We calculated the mean nearest-neighbour distance, band gap and net spin moment per atom of 6 crystals of three elements with PBEsol, using GPAW. The table collects the results.

\begin{tabular}{lrrrr}
\hline
crystal & structure & mean nearest-neighbour distance (Å) & band gap (eV) & net moment per atom (μB) \\
\hline
Mn3Zn4Cu & Cmmm & 2.5628 & 0.00 & 1.0 \\
ZrFe2Sn2 & I4/mmm & 2.6579 & 0.00 & 1.0 \\
Mn2SiGe & P2\_1 & 2.3115 & 0.00 & 0.5 \\
K2MnS2 & Ibam & 2.6978 & 0.72 & 1.0 \\
FeOF & Pmn2\_1 & 1.9152 & 0.73 & 0.0 \\
RbNiF3 & cubic perovskite & 2.1872 & 1.24 & 0.0 \\
\hline
\end{tabular}

Crystals with a larger band gap mostly have a smaller net spin moment per atom. K2MnS2 and Mn2SiGe go against this. K2MnS2 has the larger band gap, 0.72 eV to 0.00 eV, while its net spin moment per atom of 1.0 μB is larger than the 0.5 μB of Mn2SiGe.

PBEsol usually gives band gaps smaller than the measured values.